### Calculated elastic constant C44 and shear modulus for elemental crystals

The table lists elastic constant C44 and shear modulus for 8 elemental crystals. All values were calculated with WC in SIESTA.

\begin{tabular}{lrrr}
\hline
crystal & structure & C44 (GPa) & shear modulus (GPa) \\
\hline
C & diamond & 556.7 & 511.5 \\
Pb & fcc & 15.3 & 9.0 \\
Sn & I4/mmm & 13.8 & 13.9 \\
C & P6\_3/mmc & 442.2 & 512.5 \\
Pd & P6\_3/mmc & 40.7 & 43.9 \\
Na & I4/mmm & 6.7 & 4.2 \\
Ge & diamond & 55.9 & 45.3 \\
Se & P3\_221 & 45.0 & 23.3 \\
\hline
\end{tabular}

There is a tendency here. A higher elastic constant C44 mostly means a higher shear modulus. C (diamond) and C (P6_3/mmc) are one exception. The elastic constant C44 of C (diamond) is higher (556.7 GPa against 442.2 GPa). But its shear modulus is lower (511.5 GPa against 512.5 GPa). The shear modulus ranges from 4.2 GPa for Na to 512.5 GPa for C (P6_3/mmc).